### Calculated mean nearest-neighbour distance, density and band gap: crystals of space group Pmn2_1 that contain bismuth

The table below lists the mean nearest-neighbour distance, density and band gap of 9 crystals of space group Pmn2_1 that contain bismuth, calculated with r2SCAN in VASP. Unlike the other columns, the mean atomic mass comes straight from the formula and not from the calculations.

\begin{tabular}{lrrrr}
\hline
crystal & mean nearest-neighbour distance (Å) & mean atomic mass (u) & density (g/cm³) & band gap (eV) \\
\hline
Bi2Se2ICl & 2.85 & 123.0 & 6.07 & 1.79 \\
InPd2Bi & 2.78 & 134.2 & 11.09 & 0.00 \\
GaNiIrBi & 2.53 & 132.4 & 12.28 & 0.00 \\
ZnBi2O6 & 2.08 & 64.4 & 8.01 & 0.24 \\
LaAlBi2O6 & 1.98 & 68.0 & 7.29 & 2.38 \\
LaIn2BiO6 & 2.19 & 67.4 & 8.02 & 3.33 \\
Bi2Se2IBr & 2.86 & 130.5 & 6.49 & 1.81 \\
InCoAuBi & 2.65 & 144.9 & 11.74 & 0.00 \\
CdBi2O6 & 2.12 & 69.6 & 8.10 & 0.29 \\
\hline
\end{tabular}

On the whole, the density falls as the band gap rises: where the band gap is larger, the density is mostly lower. One exception is LaIn2BiO6, whose band gap of 3.33 eV is larger than the 1.79 eV of Bi2Se2ICl, whilst its density, 8.02 g/cm³, is higher than 6.07 g/cm³.